## Worked example with point defects in crystals that contain magnesium and their distance to the site's neighbours and change in volume per atom

We calculated the distance to the site's neighbours and change in volume per atom for 9 point defects in crystals that contain magnesium and collected the results in the table below. The method was PET-OMat-S+D3(BJ), and the program was UPET.

\begin{tabular}{lrrrr}
\hline
crystal & crystal structure & defect & mean distance to neighbours (Å) & change in volume (\%) \\
\hline
KMgAs & P4/nmm & Cu-doped, cell of 24 atoms & 2.66 & -2.3 \\
MgZnSiGeO6 & R3 & Ga-doped, cell of 40 atoms & 2.05 & -0.6 \\
Mg2ZnO3 & P-6m2 & Cu-doped, cell of 36 atoms & 2.05 & -0.3 \\
CaMgC2O6 & R-3 & B-doped, cell of 40 atoms & 1.38 & 0.8 \\
MgSe & rock salt & In-doped, cell of 54 atoms & 2.79 & 0.9 \\
NaMgSb & P4/nmm & Sc-doped, cell of 24 atoms & 3.23 & 0.9 \\
Mg7ZnO8 & Cmmm & N-doped, cell of 32 atoms & 2.10 & 1.2 \\
MgZnW2O8 & P2 & Cl-doped, cell of 24 atoms & 2.34 & 5.6 \\
MgZnSiO4 & Imma & Sb-doped, cell of 28 atoms & 1.98 & 5.8 \\
\hline
\end{tabular}

Looking down the change in volume per atom column, we found the largest value for Sb-doped MgZnSiO4 (5.8 %) and the smallest for Cu-doped KMgAs (-2.3 %). In this set of crystals, the distance to the site's neighbours told us little about the change in volume per atom. We saw no clear pattern between them.